For 11 crystals of three elements, the mean nearest-neighbour distance and maximum zone-centre phonon frequency without LO shift were calculated with UPET 0.3.1 at the PET-OMat-S level and are given in the table. Unlike the other columns, the mean atomic mass is not calculated but taken from the formula.

```
crystal           mean nearest-neighbour distance (Å)  mean atomic mass (u)  max. phonon at Γ, no LO shift (cm⁻¹)
ZrV3O8 (P-4m2)                                  1.958                 31.00                                   644
Si2GeC (I-42d)                                  2.057                 35.20                                   683
CaGeP2 (P3m1)                                   2.423                 43.66                                   406
AlIn3N4 (Cm)                                    2.040                 53.43                                   616
ZrTiCu2 (Pmma)                                  2.616                 66.55                                   239
Mg2HgSe3 (P-3m1)                                2.794                 81.02                                   282
ZnCdSe2 (P6_3mc)                                2.539                 83.93                                   221
Ta4Al3Ru (Im-3m)                                2.782                113.23                                   300
HgPbS2 (P-4m2)                                  2.684                117.98                                   227
Pb3SeS2 (I4/mmm)                                2.995                127.45                                   175
MnIr3N (Pm-3m)                                  2.212                129.12                                   262
```

Of all crystals in the table, Pb3SeS2 has the largest mean nearest-neighbour distance, at 2.995 Å. ZrV3O8 has the smallest, at 1.958 Å. For most crystals in the table, a higher maximum zone-centre phonon frequency without LO shift corresponds to a smaller mean nearest-neighbour distance. The trend is broken by Mg2HgSe3 and ZnCdSe2. With 282 cm⁻¹, Mg2HgSe3 has a higher maximum zone-centre phonon frequency without LO shift than ZnCdSe2 with 221 cm⁻¹, but the mean nearest-neighbour distance of Mg2HgSe3 (2.794 Å) is larger than that of ZnCdSe2 (2.539 Å). Ta4Al3Ru and ZrTiCu2 also deviate from the trend: Ta4Al3Ru has the higher maximum zone-centre phonon frequency without LO shift (300 cm⁻¹ against 239 cm⁻¹), but its mean nearest-neighbour distance is larger (2.782 Å against 2.616 Å).